### Computed maximum zone-centre phonon frequency without LO shift, elastic constant C33 and longitudinal speed of sound across crystals of space group R3m

For this exercise we computed the maximum zone-centre phonon frequency without LO shift, elastic constant C33 and longitudinal speed of sound of 13 crystals of space group R3m with SevenNet-l3i5, using SevenNet, and collected the results in the following table.

| crystal | max. phonon at Γ, no LO shift (cm⁻¹) | C33 (GPa) | longitudinal speed of sound (km/s) |
|---|---|---|---|
| CdGeN2 | 745.6 | 281.44 | 5.4 |
| Mg3Al2O6 | 703.3 | 276.27 | 8.5 |
| B5SbAs4 | 655.9 | 213.94 | 6.0 |
| ScGaCuO4 | 620.5 | 205.69 | 6.7 |
| HfMoSiC | 583.1 | 298.95 | 5.5 |
| HfNbSiC | 542.6 | 260.34 | 5.7 |
| Al2NiCu2 | 390.6 | 228.85 | 5.8 |
| InTlP2 | 314.7 | 88.73 | 3.8 |
| Zn7Se5S2 | 300.5 | 107.87 | 4.4 |
| Mg2Zn3TeSe4 | 296.9 | 83.62 | 4.0 |
| InTlSeS | 211.2 | 65.32 | 3.1 |
| CaZrCu2Sn2 | 206.5 | 88.86 | 4.1 |
| GeSnTeSe | 163.0 | 34.45 | 3.0 |

The maximum zone-centre phonon frequency without LO shift is highest for CdGeN2, at 745.6 cm⁻¹, and lowest for GeSnTeSe, at 163.0 cm⁻¹. There is a general tendency in the table for the elastic constant C33 to increase as the maximum zone-centre phonon frequency without LO shift increases. Contrary to this tendency, Mg3Al2O6 has a higher maximum zone-centre phonon frequency without LO shift than HfMoSiC (703.3 cm⁻¹ against 583.1 cm⁻¹), while its elastic constant C33 is lower (276.27 GPa against 298.95 GPa). Likewise, the elastic constant C33 of B5SbAs4, 213.94 GPa, is lower than that of HfNbSiC, 260.34 GPa, even though the maximum zone-centre phonon frequency without LO shift of B5SbAs4 is higher (655.9 cm⁻¹ versus 542.6 cm⁻¹). If we split the table into the 4 crystals that contain selenium and the remaining ones, the mean maximum zone-centre phonon frequency without LO shift is 242.9 cm⁻¹ for the first group and 529.2 cm⁻¹ for the second.